### Computed estimated Vickers hardness and formation energy for a set of crystals that contain carbon

The table below lists the estimated Vickers hardness and formation energy of 9 crystals that contain carbon, calculated with PET-MAD-S 1.6 in UPET 0.3.1. Unlike the other columns, the mean atomic mass is determined by the formula alone and is not a result of the calculations.

```
crystal          estimated Vickers hardness (GPa)  mean atomic mass (u)  formation energy (eV/atom)
Ge2Sn5C3 (P3m1)                              6.33                    77                        0.69
GeSn2C (R3m)                                 5.41                    81                        0.63
Ge2Sn3C (Cm)                                 4.95                    86                        0.42
Si7Ge3C4 (R3m)                              11.53                    33                        0.28
Si7C3 (R3m)                                 12.30                    23                        0.19
Si6Ge5C (P31m)                               9.41                    45                        0.09
GeSiC2 (I-42d)                              24.92                    31                        0.00
Si4SnC5 (P3m1)                              22.50                    29                       -0.01
Si7SnC8 (P3m1)                              23.51                    26                       -0.12
```

Among the crystals considered, Ge2Sn5C3 has the highest formation energy (0.69 eV/atom) and Si7SnC8 the lowest (-0.12 eV/atom). For most of the crystals, a higher estimated Vickers hardness goes together with a lower formation energy. An exception is Ge2Sn5C3: its estimated Vickers hardness (6.33 GPa) is higher than that of Ge2Sn3C (4.95 GPa), yet its formation energy (0.69 eV/atom) is higher than that of Ge2Sn3C (0.42 eV/atom). The mean formation energy is 0.07 eV/atom for the 6 crystals that contain silicon and 0.58 eV/atom for the rest of the set.